### Table of density of states near the Fermi level and mean nearest-neighbour distance for crystals that contain silicon

We now look at 9 crystals that contain silicon. Their density of states near the Fermi level and mean nearest-neighbour distance, as given below, come from PBE calculations carried out in the unnamed code.

| crystal | DOS within 0.2 eV of the Fermi level (states/eV per atom) | mean nearest-neighbour distance (Å) |
|---|---|---|
| FePtSi4 (R-3m) | 0.414 | 2.327 |
| Co2PtSi6 (Immm) | 0.297 | 2.346 |
| NiRu2Si6 (Immm) | 0.364 | 2.351 |
| PtSi (I-4m2) | 0.500 | 2.491 |
| Ta2Si3Ge (F222) | 0.597 | 2.549 |
| ZrSi2 (Cmcm) | 0.231 | 2.584 |
| Si3GePb2 (F222) | 0.506 | 2.719 |
| BaSi2 (CdI2 type) | 0.329 | 2.735 |
| Ba3Al2Si2 (Immm) | 0.490 | 2.969 |

In this table, the density of states near the Fermi level and the mean nearest-neighbour distance show no clear relation to each other. Among these crystals, Ba3Al2Si2 has the largest mean nearest-neighbour distance, at 2.969 Å, and FePtSi4 the smallest mean nearest-neighbour distance, at 2.327 Å.